# Calculated band gap, volume per atom and bulk modulus of crystals of three elements

The table lists the band gap, volume per atom and bulk modulus of 19 crystals of three elements, calculated with LAK in VASP.

```
crystal,band gap (eV),volume per atom (Å³),bulk modulus (GPa)
SrPbO3 (cubic perovskite),0.0,15.64,121.41
KHgCl3 (cubic perovskite),0.2,30.27,33.13
ScIn3N4 (Pm-3m),0.8,12.72,173.24
Al3Sb2As (P3m1),0.9,28.30,57.14
Al4Sb3As (P-43m),1.2,28.85,56.47
SrHfS3 (cubic perovskite),1.3,24.76,82.49
Al4SbAs3 (Pmm2),1.5,25.22,66.48
Al4As3P (Pmm2),2.1,22.80,77.36
Al3As2P (I-4m2),2.2,22.57,77.66
ZrSnO3 (cubic perovskite),2.3,14.71,160.29
Ba4Se3S (Pm-3m),2.6,36.89,40.62
KTaO3 (cubic perovskite),2.8,12.92,206.74
KPbCl3 (cubic perovskite),2.9,36.95,23.99
HfPbO3 (cubic perovskite),3.0,14.26,177.02
RbAlO2 (Fd-3m),4.3,16.22,103.16
SrHfO3 (cubic perovskite),4.5,14.07,176.77
TiSiO4 (F-43m),4.6,20.70,123.57
Li2IBr (P4/mmm),5.4,24.98,23.39
CsAlO2 (Fd-3m),5.4,16.98,105.24
```

Broadly, volume per atom and bulk modulus run opposite, so a larger volume per atom usually means a lower bulk modulus. Al4Sb3As goes against this: its volume per atom is larger than that of Li2IBr (28.85 Å³ against 24.98 Å³), yet its bulk modulus is higher (56.47 GPa against 23.39 GPa). At the extremes of bulk modulus stand KTaO3 with 206.74 GPa and Li2IBr with 23.39 GPa.